### Films that contain phosphorus: surface energy and mean nearest-neighbour distance

For 12 films that contain phosphorus I ran PET-MAD-S 1.6 calculations in UPET to get the surface energy and mean nearest-neighbour distance. The values are in the table.

| crystal | crystal structure | film | surface energy (J/m²) | mean nearest-neighbour distance (Å) |
|---|---|---|---|---|
| In2SbP(11-20) | R3m | 6.6 Å | 0.543 | 2.611 |
| SnP(110) | I4mm | 8.1 Å | 0.528 | 2.584 |
| In3As2P(100) | Imm2 | 6.4 Å | 0.667 | 2.574 |
| AlIn4As4P(11-20) | R3m | 8.6 Å | 0.618 | 2.538 |
| CaCuP(11-20) | P6_3/mmc | 8.0 Å | 1.262 | 2.443 |
| Ga5As4P(11-20) | R3m | 6.0 Å | 0.752 | 2.409 |
| GaInP2(11-20) | P3m1 | 6.0 Å | 0.714 | 2.381 |
| AlGa2P3(010) | Imm2 | 11.7 Å | 0.852 | 2.337 |
| GaP(110) | zinc blende | 5.8 Å | 0.925 | 2.333 |
| Al4GaAs2P3(100) | Imm2 | 4.0 Å | 0.720 | 2.316 |
| AlGa2P2N(010) | Cm | 7.3 Å | 0.852 | 2.032 |
| AlBPN(010) | Cm | 4.6 Å | 1.064 | 1.714 |

- CaCuP(11-20) has the highest surface energy in the table (1.262 J/m²), and SnP(110) has the lowest surface energy (0.528 J/m²).
- On the whole the mean nearest-neighbour distance falls as the surface energy rises, with some exceptions.
- I note CaCuP(11-20) as an exception. Against Al4GaAs2P3(100), it has the higher surface energy (1.262 J/m² against 0.720 J/m²), while its mean nearest-neighbour distance is larger (2.443 Å against 2.316 Å).
- Mean surface energy: 0.635 J/m² over the 4 crystals that contain indium, 0.869 J/m² over all others.